For 7 crystals of space group P-3m1, the density of states near the Fermi level and maximum atomic spin moment were calculated with SCAN, using VASP, and are given below. The calculations used structures previously relaxed with PBEsol. The mean atomic mass was taken from the formula and was not calculated.

<table>
<tr><th>crystal</th><th>DOS within 0.2 eV of the Fermi level (states/eV per atom)</th><th>max. spin moment of an atom (μB)</th><th>mean atomic mass (u)</th></tr>
<tr><td>Fe2N</td><td>0.7</td><td>2.3</td><td>41.90</td></tr>
<tr><td>Co3Cu</td><td>0.6</td><td>1.8</td><td>60.09</td></tr>
<tr><td>Mn4Sn2CN</td><td>0.6</td><td>2.5</td><td>60.40</td></tr>
<tr><td>CoIr</td><td>0.9</td><td>1.9</td><td>125.58</td></tr>
<tr><td>VPtTe4</td><td>0.6</td><td>2.1</td><td>126.07</td></tr>
<tr><td>CrPtTe4</td><td>0.3</td><td>3.2</td><td>126.25</td></tr>
<tr><td>VCrBi2</td><td>0.4</td><td>3.3</td><td>130.22</td></tr>
</table>

Of the crystals in the table, CoIr had the highest density of states near the Fermi level, at 0.9 states/eV per atom, and CrPtTe4 the lowest, at 0.3 states/eV per atom. In most cases, a higher density of states near the Fermi level went with a lower mean atomic mass. CoIr and Co3Cu went against this. With a density of states near the Fermi level of 0.9 states/eV per atom, CoIr exceeded Co3Cu, at 0.6 states/eV per atom, yet the mean atomic mass of CoIr was 125.58 u and thus higher than the 60.09 u of Co3Cu.